The table below lists the mean nearest-neighbour distance, surface energy and work function of 11 films with (100) faces, which I calculated with r2SCAN in VASP.

```
crystal        crystal structure    film  mean nearest-neighbour distance (Å)  surface energy (J/m²)  work function (eV)
PtRu(100)                 Pmn2_1   8.2 Å                                2.578                  2.631               4.964
TiNbO4(100)                 Cmmm  13.2 Å                                1.913                  0.786               4.764
YScInN3(100)                C2/m   4.9 Å                                2.262                  2.837               3.087
KLaNb2O6(100)              I-42m   5.6 Å                                2.040                  1.272               2.859
IrW(100)                    Pmma   8.9 Å                                2.632                  2.813               5.036
Cu5Pt(100)                  C2/m  20.9 Å                                2.503                  1.723               4.512
WMo3(100)                   C2/m  13.3 Å                                2.678                  3.119               4.641
K2Au3(100)                  Immm   7.3 Å                                2.964                  0.460               3.176
TaTe4(100)                P4/mcc   6.6 Å                                2.857                  0.116               4.637
TlAuSe2(100)               I-4m2   3.7 Å                                2.542                  0.221               5.599
GaSb(100)                  I-4m2  16.3 Å                                2.804                  0.406               4.336
```

There is no consistent pattern linking surface energy to work function among these entries. No crystal in the table exceeds TlAuSe2(100) in work function (5.599 eV), and none falls below KLaNb2O6(100) (2.859 eV).